Mean nearest-neighbour distance, work function, surface energy and density of states near the Fermi level for a set of films that contain tin

The table below lists the mean nearest-neighbour distance, work function, surface energy and density of states near the Fermi level of 6 films that contain tin. All values were calculated with PBE in the unnamed plane-wave code.

```
crystal,crystal structure,film,mean nearest-neighbour distance (Å),work function (eV),surface energy (J/m²),DOS within 0.2 eV of the Fermi level (states/eV per atom)
AuPtSn2(11-20),P-3m1,6.4 Å,2.725,4.31,0.764,0.59
Mg2Sn2As3(11-20),R3m,6.1 Å,2.672,4.26,0.459,0.27
CoAgSn2(010),Pmn2_1,20.7 Å,2.657,4.47,0.553,0.60
CuAgSn(001),I4/mmm,19.2 Å,2.745,4.33,0.432,0.33
NbSn2(010),Fddd,9.9 Å,2.824,3.91,1.094,0.68
Au9HgSn2(100),C2,13.1 Å,2.827,4.57,0.421,0.30
```

Of all entries, NbSn2(010) shows the highest density of states near the Fermi level, at 0.68 states/eV per atom, while Mg2Sn2As3(11-20) shows the lowest density of states near the Fermi level, at 0.27 states/eV per atom. In most cases, a higher surface energy goes together with a higher density of states near the Fermi level. The trend does not hold for AuPtSn2(11-20) and CoAgSn2(010). Although AuPtSn2(11-20) has the higher surface energy of the two (0.764 J/m² against 0.553 J/m²), its density of states near the Fermi level is lower than that of CoAgSn2(010) (0.59 states/eV per atom against 0.60 states/eV per atom).